# Sheets that contain antimony compared by band gap and effective electron mass

This table holds band gap and effective electron mass for 7 sheets that contain antimony. The values come from LDA calculations in GPAW 26.7.0. The structures were relaxed beforehand with r2SCAN+D3(BJ).

```
crystal              form  band gap (eV)  electron mass (mₑ)
Sb6Te4Se4S   single layer            0.6               0.107
Bi3SbTe3Se3      2 layers            0.5               0.092
BiSbS2I2         2 layers            1.5               0.290
BiSb5Te7Se2  single layer            0.6               0.109
BiSb5Te9     single layer            0.7               0.093
SbI3             2 layers            2.0               0.383
BiSb3Te5Se       2 layers            0.4               0.092
```

The largest band gap belongs to SbI3, the smallest to BiSb3Te5Se. Where the band gap is larger, the effective electron mass is mostly larger as well.

Compare BiSb5Te9 and BiSb5Te7Se2: the band gap is 0.7 eV against 0.6 eV, the effective electron mass 0.093 mₑ against 0.109 mₑ, so BiSb5Te9 combines a larger band gap with an effective electron mass that is smaller. The band gap averages 0.5 eV over the 4 crystals that contain selenium and 1.4 eV over all others.